Fermi velocity, net spin moment per atom and degree of spin polarisation near the Fermi level of crystals of space group F-43m

Below are 6 crystals of space group F-43m. Their Fermi velocity, net spin moment per atom and degree of spin polarisation near the Fermi level were calculated using PBEsol as implemented in FLEUR. The geometries used here come from an earlier relaxation with PBE.

\begin{tabular}{lrrr}
\hline
crystal & mean Fermi velocity (×10⁵ m/s) & net moment per atom (μB) & degree of spin polarisation (\%) \\
\hline
MnCoNiPb & 3.1 & 1.3 & 42.6 \\
MnCoNiGe & 2.9 & 1.2 & 45.1 \\
FeCoPt2 & 2.6 & 1.4 & 49.8 \\
FeCoPd2 & 2.6 & 1.4 & 68.5 \\
AlCoAgRu & 2.5 & 0.5 & 61.8 \\
FeCoNi2 & 2.2 & 1.4 & 70.3 \\
\hline
\end{tabular}

On the whole, the degree of spin polarisation near the Fermi level is lower where the Fermi velocity is higher. Compare FeCoPd2 and AlCoAgRu: 2.6 ×10⁵ m/s against 2.5 ×10⁵ m/s for the Fermi velocity, but 68.5 % against 61.8 % for the degree of spin polarisation near the Fermi level, so the degree of spin polarisation near the Fermi level of FeCoPd2 is higher despite its higher Fermi velocity.